This table collects calculated density and volume per atom for 7 crystals that contain nickel. The calculations used MACE-MPA-0 and were carried out in MACE. The column for mean atomic mass is derived from the formula of each crystal and involves no calculation.

```
crystal             density (g/cm³)  volume per atom (Å³)  mean atomic mass (u)
Mn2NiSnO6 (R3)                5.753                 11.06                  38.3
Fe3NiP4 (Cm)                  6.583                 11.04                  43.8
NiSiGe (P4/mmm)               5.957                 14.81                  53.1
CoNiPd2Si2Ge2 (Pm)            7.822                 14.11                  66.5
Ni3Te2 (P2_1/m)               8.192                 17.49                  86.3
NiCu2Ag3Sn2 (Pmm2)            9.250                 16.76                  93.4
HfNiGe2 (Pmn2_1)              9.778                 16.24                  95.6
```

At 17.49 Å³, the volume per atom of Ni3Te2 is the largest in the set. The volume per atom of Fe3NiP4, 11.04 Å³, is the smallest. Ranked by volume per atom, the crystals largely follow the same ranking in mean atomic mass, but the match is not exact. Ni3Te2 is an exception to this: its volume per atom is larger than that of HfNiGe2 (17.49 Å³ against 16.24 Å³), yet its mean atomic mass is lower (86.3 u against 95.6 u).